For 6 gallium vacancies, the maximum shift of a host atom and outward shift of the neighbours were calculated with r2SCAN using the unnamed plane-wave code. The results are collected in the following table.

```
crystal   crystal structure                                      defect  max. shift of a host atom (Å)  mean outward shift of neighbours (Å)
GaIn3Sb4              I-42m                Ga vacancy, cell of 39 atoms                          0.307                                -0.306
Ga4AsP3                Amm2  Ga vacancy (next to 4 P), cell of 31 atoms                          0.056                                -0.032
GaSb            zinc blende                Ga vacancy, cell of 31 atoms                          0.324                                -0.324
Ga6PN5                   Cm  Ga vacancy (site 2 of 6), cell of 23 atoms                          0.258                                 0.239
GaP             zinc blende                Ga vacancy, cell of 31 atoms                          0.069                                -0.069
Ti5Ga4             P6_3/mcm  Ga vacancy (8-fold site), cell of 35 atoms                          0.089                                -0.076
```

The maximum shift of a host atom ranges from 0.056 Å for the Ga vacancy in Ga4AsP3 to 0.324 Å for the Ga vacancy in GaSb. On the whole, the outward shift of the neighbours is smaller where the maximum shift of a host atom is larger, though the tendency is not strict. The Ga vacancy in Ga6PN5 and the Ga vacancy in GaP run against this tendency. The Ga vacancy in Ga6PN5 has the larger maximum shift of a host atom of the two (0.258 Å against 0.069 Å), yet its outward shift of the neighbours is larger (0.239 Å against -0.069 Å).